The following table gives calculated values for 10 crystals of space group I2_12_12_1 that contain arsenic: the Young's modulus, Poisson's ratio and lattice parameter b, obtained with PBEsol in GPAW 26.7.0.

| crystal | Young's modulus (GPa) | Poisson's ratio | b (Å) |
|---|---|---|---|
| BeGeAsP | 141.65 | 0.215 | 5.2886 |
| ZnSiAsP | 123.66 | 0.254 | 5.4910 |
| ZnGeAsP | 112.98 | 0.254 | 5.5611 |
| ZnSnAsP | 92.74 | 0.271 | 5.7382 |
| MgGeAsP | 71.79 | 0.310 | 5.9146 |
| AlGaSbAs | 87.66 | 0.265 | 5.9177 |
| CdSnAsP | 70.31 | 0.305 | 6.0140 |
| AlGaBiAs | 75.88 | 0.273 | 6.0226 |
| MgSnAsP | 62.07 | 0.314 | 6.0267 |
| MgGeSbAs | 54.06 | 0.316 | 6.2644 |

On the whole, the lattice parameter b and the Young's modulus move in opposite directions: where the lattice parameter b is larger, the Young's modulus is mostly lower. Not every pair follows the tendency. AlGaSbAs has the larger lattice parameter b (5.9177 Å, compared with 5.9146 Å for MgGeAsP), yet its Young's modulus is higher (87.66 GPa, compared with 71.79 GPa). Going down the group in the series ZnSiAsP 5.4910 Å, ZnGeAsP 5.5611 Å, ZnSnAsP 5.7382 Å, the lattice parameter b rises without interruption. Averaged over the 3 crystals that contain magnesium, the lattice parameter b comes to 6.0686 Å, compared with 5.7190 Å for the rest.